The net spin moment per atom, density and density of states near the Fermi level of crystals that contain manganese as calculated

Using VASP with PBEsol, the net spin moment per atom, density and density of states near the Fermi level were calculated for 7 crystals that contain manganese, and the table below presents them side by side.

| crystal | net moment per atom (μB) | density (g/cm³) | DOS within 0.2 eV of the Fermi level (states/eV per atom) |
|---|---|---|---|
| MnNiP2 (P-3m1) | 0.40 | 5.991 | 0.496 |
| MnNiSi (P6_3/mmc) | 0.78 | 7.058 | 0.599 |
| Mn5Co4Ni (P4/mmm) | 2.06 | 8.398 | 0.844 |
| Mn3Ni2Pd (P2/m) | 2.18 | 8.431 | 0.621 |
| MnCo (CsCl type) | 2.00 | 8.539 | 0.909 |
| Mn5Co3 (I4/mmm) | 0.08 | 9.123 | 1.566 |
| MnGa2Ir (P4/mmm) | 0.57 | 12.005 | 0.380 |

For this set of crystals, the density of states near the Fermi level and the density vary largely independently of one another. The density ranges from 5.991 g/cm³ for MnNiP2 up to 12.005 g/cm³ for MnGa2Ir, so these two crystals mark the lowest and the highest density in the table.